Using the unnamed code with PBE, we computed the volume per atom, maximum zone-centre phonon frequency without LO shift and minimum optical phonon frequency of 6 crystals of space group P-43m that contain carbon, and the table reports the results.

```
crystal  volume per atom (Å³)  max. phonon at Γ, no LO shift (cm⁻¹)  min. optical phonon at Γ (cm⁻¹)
Sn7C                     30.8                                   405                            37.39
GePb4C3                  22.5                                   435                            54.28
GeSn4C3                  19.4                                   500                            90.28
SiSn3C4                  14.7                                   672                           138.30
Si4GeC3                  12.9                                   638                           200.18
SnC7                      8.2                                  1153                           303.21
```

The largest volume per atom in the table belongs to Sn7C (30.8 Å³), and the smallest to SnC7 (8.2 Å³). Sorted by minimum optical phonon frequency, the crystals appear in exactly the reverse order of that by volume per atom, without exception.